### Minimum direct gaps across crystals of space group Cm

The rows hold 8 crystals of space group Cm. Their minimum direct gaps are calculated values, obtained with HSE06 in the unnamed code. The structures were relaxed beforehand with rVV10. The mean atomic masses need no calculation. The formulas fix them.

| crystal | mean atomic mass (u) | minimum direct gap (eV) |
|---|---|---|
| ZrSeS | 67.42 | 1.41 |
| GeSn3O4 | 61.59 | 2.50 |
| AlGa2BN4 | 29.16 | 3.11 |
| HfTiGe2Te8 | 116.03 | 0.78 |
| SnSeS | 76.58 | 1.53 |
| AlB2SbN2 | 33.06 | 1.79 |
| HfSeS | 96.51 | 1.60 |
| Ge3Sn5O8 | 58.71 | 2.77 |

At the top for minimum direct gap stands AlGa2BN4, with 3.11 eV. At the bottom stands HfTiGe2Te8, with 0.78 eV. Sort the rows by minimum direct gap, and the mean atomic mass mostly falls. HfSeS breaks the tendency. With 1.60 eV, its minimum direct gap is larger than the 1.41 eV of ZrSeS. Its mean atomic mass of 96.51 u is higher than the 67.42 u of ZrSeS.